Computed electron affinity and band gap for a set of films with (100) faces

The table below lists the electron affinity and band gap of 10 films with (100) faces, calculated with PBEsol+D3 in GPAW. Prior to these calculations, the geometries were relaxed with PBEsol.

| crystal | crystal structure | film | electron affinity (eV) | band gap (eV) |
|---|---|---|---|---|
| Ga2O3(100) | C2/m | 17.9 Å | 4.9 | 2.2 |
| In2SeS(100) | Pmn2_1 | 6.0 Å | 4.6 | 0.7 |
| Ga3AsP2(100) | Imm2 | 3.9 Å | 3.6 | 1.8 |
| Al3Sb2P(100) | Imm2 | 10.5 Å | 4.5 | 0.6 |
| AlGaS3(100) | C2/m | 7.6 Å | 5.5 | 0.7 |
| SnO2(100) | P4_2/mnm | 11.9 Å | 6.6 | 1.3 |
| AlGaInN3(100) | P2_1 | 9.8 Å | 4.1 | 1.4 |
| ZnGeN2(100) | Pna2_1 | 8.2 Å | 4.4 | 1.2 |
| GaInO3(100) | C2/m | 19.1 Å | 5.2 | 1.6 |
| AlGaInAs3(100) | Imm2 | 4.1 Å | 3.8 | 1.4 |

The band gap and the electron affinity appear to be unrelated in this table. Separating the 3 crystals that contain oxygen from the others gives mean values of the electron affinity of 5.6 eV and 4.4 eV, respectively.